Calculated minimum optical phonon frequency, formation energy and maximum zone-centre phonon frequency without LO shift for 17 crystals of three elements follow. Method: SevenNet-l3i5, program: SevenNet.

```
crystal   structure  min. optical phonon at Γ (cm⁻¹)  formation energy (eV/atom)  max. phonon at Γ, no LO shift (cm⁻¹)
AgHF2          R-3m                             78.7                     −1.3338                               1269.77
Hf2In2O7       C2/m                             44.1                     −2.5295                                875.95
ScGaO3       I4/mcm                           −312.7                     −2.3653                                817.89
ScTaO4          P-1                            104.8                     −3.1662                                768.43
HfSnO4         Cmmm                            114.8                     −2.5858                                737.56
YTaO4         I-4m2                            −40.2                     −3.1884                                683.71
Ru4GeC3         R3m                             86.2                      0.3524                                654.17
CaZn3O4       P-43m                            132.7                     −1.7430                                486.49
Al8As3P5         Pm                             66.5                     −0.5831                                410.36
NbReP          Pnma                             78.4                     −0.6050                                377.85
MnFe2Ni9      P-3m1                            101.9                     −0.0938                                279.35
AlInSe3         R32                             43.2                     −0.5916                                258.57
NiWGe          I4mm                             63.0                      0.0868                                249.95
CoAu2Rh        C2/m                             54.7                      0.2444                                212.56
FePd6Pt      P4/mmm                            −44.0                     −0.0085                                198.53
RbIn6Ni4      P-6m2                             45.3                     −0.0113                                185.68
La2ScIn9      P-3m1                             33.7                     −0.4429                                124.22
```

A higher maximum zone-centre phonon frequency without LO shift generally goes with a lower formation energy, though not in every case. Ru4GeC3 and La2ScIn9 break the pattern. Maximum zone-centre phonon frequency without LO shift: 654.17 cm⁻¹ for Ru4GeC3, 124.22 cm⁻¹ for La2ScIn9. Formation energy: 0.3524 eV/atom for Ru4GeC3, −0.4429 eV/atom for La2ScIn9, so the formation energy of Ru4GeC3 is higher. Of all entries, Ru4GeC3 shows the highest formation energy (0.3524 eV/atom) and YTaO4 the lowest (−3.1884 eV/atom).

Negative entries in the phonon table stand for imaginary frequencies. Where one appears, the structure is not stable in this form.